We calculated minimum direct gaps for 12 crystals of space group R3m with PBE+D2, using Quantum ESPRESSO 7.5, and put the results in the table below. Before any of this, the crystal structures were relaxed using PBE. The mean atomic mass follows directly from the chemical formula, so no calculation was needed for it.

| crystal | mean atomic mass (u) | minimum direct gap (eV) |
|---|---|---|
| Si3Sn | 50.7 | 0.3 |
| Zn2TeSe | 84.3 | 0.5 |
| Ga2AsP | 61.3 | 0.7 |
| Al2GaIn4P7 | 57.1 | 0.7 |
| Mg2Zn5CdSe8 | 70.0 | 1.0 |
| Zn3AlInO6 | 39.4 | 1.3 |
| Si13Ge | 31.3 | 1.3 |
| YSc2GaN4 | 38.1 | 1.5 |
| YSc2InN4 | 43.7 | 1.6 |
| Al2CS | 24.5 | 1.8 |
| KNbO3 | 36.0 | 3.4 |
| ScAlMgO4 | 22.9 | 4.3 |

Mean atomic mass and minimum direct gap mostly pull in opposite directions in this table. One exception is Mg2Zn5CdSe8 against Si3Sn: Mg2Zn5CdSe8 has the higher mean atomic mass (70.0 u versus 50.7 u), but its minimum direct gap is larger, 1.0 eV versus 0.3 eV. ScAlMgO4 has the largest minimum direct gap here, 4.3 eV. At the other end is Si3Sn, with 0.3 eV.